The table lists maximum lasting d-shell moment, Sommerfeld coefficient, maximum instantaneous d-shell moment and quasiparticle mass enhancement for 8 crystals that contain palladium, calculated with PBEsol+DMFT in w2dynamics. All structures were relaxed with r2SCAN before these calculations. The DMFT results are for the paramagnetic state at 600 K.

| crystal | structure | max. lasting moment of a d shell (μB) | Sommerfeld coefficient γ (mJ/(K²·mol of atoms)) | max. instantaneous moment of a d shell (μB) | mass enhancement |
|---|---|---|---|---|---|
| PdRuO2 | R-3m | 0.412 | 3.0 | 1.5 | 1.50 |
| Al5CoPd3 | Imm2 | 0.297 | 1.4 | 1.4 | 1.26 |
| PdRh2 | Immm | 0.224 | 5.3 | 1.3 | 1.28 |
| PdPt3 | Cmmm | 0.103 | 4.3 | 0.8 | 1.05 |
| PdRhO2 | R-3m | 0.085 | 0.5 | 1.0 | 1.27 |
| NiPd2RuSi4 | Pm | 0.057 | 0.6 | 1.4 | 1.10 |
| In4NiPd | P4/mmm | 0.040 | 1.1 | 0.9 | 1.09 |
| Ta3Pd | Pm-3n | 0.022 | 2.0 | 0.9 | 1.01 |

Sorting by quasiparticle mass enhancement roughly sorts by maximum lasting d-shell moment too: the larger the quasiparticle mass enhancement, the larger the maximum lasting d-shell moment, on the whole. Exceptions exist, among them NiPd2RuSi4 and PdPt3. The quasiparticle mass enhancement of NiPd2RuSi4 is larger (1.10 versus 1.05), while its maximum lasting d-shell moment is smaller (0.057 μB versus 0.103 μB). With almost equal quasiparticle mass enhancements (1.26 and 1.27), Al5CoPd3 and PdRhO2 still differ clearly in maximum lasting d-shell moment: 0.297 μB against 0.085 μB. The quasiparticle mass enhancement is largest for PdRuO2, at 1.50, and smallest for Ta3Pd, at 1.01.